**Calculated Fermi velocity and volume per atom for crystals that contain aluminium**

Calculations with WC in GPAW were carried out for 7 crystals that contain aluminium, and the resulting Fermi velocity and volume per atom are tabulated below.

| crystal | structure | mean Fermi velocity (×10⁵ m/s) | volume per atom (Å³) |
|---|---|---|---|
| Al2Au | antifluorite | 10.94 | 18.16 |
| Al2Cu | P-3m1 | 10.55 | 14.45 |
| AlCu2Pt | Heusler | 10.29 | 13.11 |
| LiAl2Rh | Heusler | 8.13 | 13.56 |
| AlCuAgPt | Pmmm | 6.87 | 14.31 |
| AlCu2Ru | Heusler | 3.57 | 12.67 |
| AlFe2Si | Heusler | 3.21 | 10.84 |

The volume per atom ranges from 10.84 Å³ for AlFe2Si to 18.16 Å³ for Al2Au. A tendency is seen for the Fermi velocity to be higher in crystals whose volume per atom is larger. This does not hold for AlCuAgPt and AlCu2Pt. The volume per atom of AlCuAgPt is larger, 14.31 Å³ against 13.11 Å³, while its Fermi velocity is lower, 6.87 ×10⁵ m/s against 10.29 ×10⁵ m/s. For Al2Cu and AlCuAgPt, the volume per atom is almost the same (14.45 Å³, 14.31 Å³), whereas the Fermi velocity is clearly different (10.55 ×10⁵ m/s, 6.87 ×10⁵ m/s).